### Calculated band gaps of crystals of space group P3m1

For 10 crystals of space group P3m1, the band gaps listed here come from calculations with WC, carried out in GPAW 26.7.0. Before these calculations, the crystal structures had been relaxed with a different method, PBE. The mean atomic mass does not come from the calculations at all but simply from the composition in the formula.

\begin{tabular}{lrr}
\hline
crystal & mean atomic mass (u) & band gap (eV) \\
\hline
Li3Au5 & 125.7 & 0.00 \\
SiSn & 73.4 & 0.00 \\
ScAlN2 & 25.0 & 2.83 \\
MgCd5Se3S3 & 76.6 & 0.66 \\
GeSiC2 & 31.2 & 1.65 \\
Ge3TeSeS & 76.1 & 0.39 \\
ScGaIn2N4 & 50.0 & 0.77 \\
TiGaInAs3 & 76.2 & 0.00 \\
GaIn2SbP2 & 80.5 & 0.00 \\
GeSnPb2 & 151.4 & 0.00 \\
\hline
\end{tabular}

As a rule, crystals with a larger band gap here have a lower mean atomic mass, though the pattern is not without exceptions. MgCd5Se3S3 and SiSn go against the tendency: MgCd5Se3S3 has the larger band gap of the two (0.66 eV against 0.00 eV), while its mean atomic mass is higher (76.6 u against 73.4 u).